### Maximum gap near the Fermi level and distance to the site's neighbours for a set of cadmium-doped crystals

For 16 cadmium-doped crystals, the maximum gap near the Fermi level and distance to the site's neighbours were calculated with PBEsol in the unnamed code, and the results are collected in the table.

```
crystal    crystal structure                                                                 defect  max. gap near the Fermi level (eV)  mean distance to neighbours (Å)
AlGaCu2O4               C2/m  Cd-doped, +2.4% biaxial strain in the (10-10) plane, cell of 32 atoms                                 0.9                           2.1732
Sc2GaN3               Cmc2_1                                             Cd-doped, cell of 36 atoms                                 1.4                           2.2946
GeSb2Te4                   –                                      Cd-doped, sheet, cell of 28 atoms                                 0.4                           3.0005
GaN              zinc blende                                             Cd-doped, cell of 32 atoms                                 1.4                           2.1640
Ga3AsP2               Cmc2_1                                             Cd-doped, cell of 24 atoms                                 0.8                           2.5031
Zn3P2               P4_2/nmc                                             Cd-doped, cell of 40 atoms                                 0.2                           2.5783
GaInP2                 P-4m2                                             Cd-doped, cell of 32 atoms                                 0.9                           2.5207
Sc2GaInN4               R-3m                                             Cd-doped, cell of 32 atoms                                 1.7                           2.3085
CuBSe2                 I-42d                                             Cd-doped, cell of 40 atoms                                 1.3                           2.5637
GaAlP2                  P3m1                                             Cd-doped, cell of 36 atoms                                 1.4                           2.4886
Zn3Al2Se6                 R3                                             Cd-doped, cell of 44 atoms                                 1.8                           2.6124
YAlO3                   Pnma                                             Cd-doped, cell of 40 atoms                                 5.1                           2.1381
ZnMoO4                     –                                      Cd-doped, sheet, cell of 36 atoms                                 3.0                           2.1444
MgGa2SiN4              I-42m                                             Cd-doped, cell of 40 atoms                                 2.4                           2.1675
PbTiO3                  P4mm                                             Cd-doped, cell of 40 atoms                                 1.9                           2.2019
Sc2AlInO6                 R3                                             Cd-doped, cell of 40 atoms                                 3.2                           2.2173
```

As a rule, a larger distance to the site's neighbours goes with a smaller maximum gap near the Fermi level, though the pattern is not strict. The trend does not hold everywhere. Compared with Cd-doped AlGaCu2O4, Cd-doped Zn3Al2Se6 has a larger distance to the site's neighbours (2.6124 Å against 2.1732 Å), but its maximum gap near the Fermi level is larger (1.8 eV against 0.9 eV).